# Calculated band gaps of crystals that contain aluminium

Using VASP at the revPBE level, the band gaps were worked out for 13 crystals that contain aluminium, as the table shows. The calculations started from structures that had already been relaxed with PBE. The average atomic mass came from the formula alone, not from the calculations. The calculations left open whether all of these crystals could be made. A few existed only as predictions on paper.

```json
[
  {"crystal": "TaAlCoRu", "structure": "P4mm", "band gap (eV)": 0.000, "mean atomic mass (u)": 92.0},
  {"crystal": "AlIn2As2P", "structure": "P3m1", "band gap (eV)": 0.445, "mean atomic mass (u)": 72.9},
  {"crystal": "Al4CoNi2Pt", "structure": "I4/mmm", "band gap (eV)": 0.000, "mean atomic mass (u)": 59.9},
  {"crystal": "Al2Sb2AsP3", "structure": "Amm2", "band gap (eV)": 0.000, "mean atomic mass (u)": 58.2},
  {"crystal": "AlGa2As2P", "structure": "Imm2", "band gap (eV)": 1.166, "mean atomic mass (u)": 57.9},
  {"crystal": "Al2Ga2AsP3", "structure": "Amm2", "band gap (eV)": 1.465, "mean atomic mass (u)": 45.2},
  {"crystal": "Al2NiCu", "structure": "P4/mmm", "band gap (eV)": 0.000, "mean atomic mass (u)": 44.1},
  {"crystal": "AlGaWO6", "structure": "P-42_1m", "band gap (eV)": 1.268, "mean atomic mass (u)": 41.8},
  {"crystal": "Al3In2BN6", "structure": "P3m1", "band gap (eV)": 0.275, "mean atomic mass (u)": 33.8},
  {"crystal": "Al5AsP4", "structure": "I-4", "band gap (eV)": 1.646, "mean atomic mass (u)": 33.4},
  {"crystal": "Y2Al3BN6", "structure": "P3m1", "band gap (eV)": 2.004, "mean atomic mass (u)": 29.5},
  {"crystal": "Al2GaBN4", "structure": "Cm", "band gap (eV)": 3.108, "mean atomic mass (u)": 23.8},
  {"crystal": "Al2O3", "structure": "C2/m", "band gap (eV)": 4.444, "mean atomic mass (u)": 20.4}
]
```

The band gap and the mean atomic mass tended to move in opposite directions in this table. One exception was AlIn2As2P compared with Al2NiCu. Its band gap was larger, at 0.445 eV versus 0.000 eV, but its mean atomic mass, at 72.9 u, was higher than the 44.1 u of Al2NiCu.